For 12 crystals of space group I-42m that contain sulfur, band gap, density, formation energy and lattice parameter a were calculated with HSE06, using VASP 6.6.1. The results are collected below.

\begin{tabular}{lrrrr}
\hline
crystal & band gap (eV) & density (g/cm³) & formation energy (eV/atom) & a (Å) \\
\hline
Be2GaCuS4 & 3.421 & 3.5 & -0.9182 & 5.075 \\
MgZn2CdS4 & 3.192 & 3.7 & -1.0304 & 5.575 \\
Zn2GaCuS4 & 2.608 & 4.2 & -0.8310 & 5.396 \\
Mg2GaAuS4 & 2.537 & 4.2 & -1.0057 & 5.684 \\
AlGaAg2S4 & 2.238 & 4.3 & -0.7254 & 5.289 \\
AlCd2AgS4 & 2.504 & 4.3 & -0.8224 & 5.825 \\
GaCd2CuS4 & 1.923 & 4.6 & -0.7099 & 5.610 \\
GaCd2AgS4 & 2.117 & 4.7 & -0.6860 & 5.840 \\
GaAg2BiS4 & 1.295 & 5.2 & -0.3749 & 5.828 \\
Cu2HgSnS4 & 0.848 & 5.5 & -0.3941 & 5.613 \\
AlAgHg2S4 & 1.601 & 5.8 & -0.5480 & 5.844 \\
GaAgHg2S4 & 1.217 & 6.2 & -0.4183 & 5.851 \\
\hline
\end{tabular}

GaAgHg2S4 has the largest lattice parameter a in the table (5.851 Å), and Be2GaCuS4 has the smallest lattice parameter a (5.075 Å). For most crystals, the higher the density, the larger the lattice parameter a. The trend does not always hold. AlGaAg2S4 has a higher density than MgZn2CdS4 (4.3 g/cm³ against 3.7 g/cm³), yet its lattice parameter a is smaller: 5.289 Å compared with 5.575 Å. GaCd2CuS4 and Mg2GaAuS4 also run against the trend. The density of GaCd2CuS4 is higher (4.6 g/cm³ against 4.2 g/cm³), but the lattice parameter a of GaCd2CuS4, 5.610 Å, is smaller than the 5.684 Å found for Mg2GaAuS4. The mean lattice parameter a is 5.424 Å among the 4 crystals that contain copper and 5.717 Å among the others.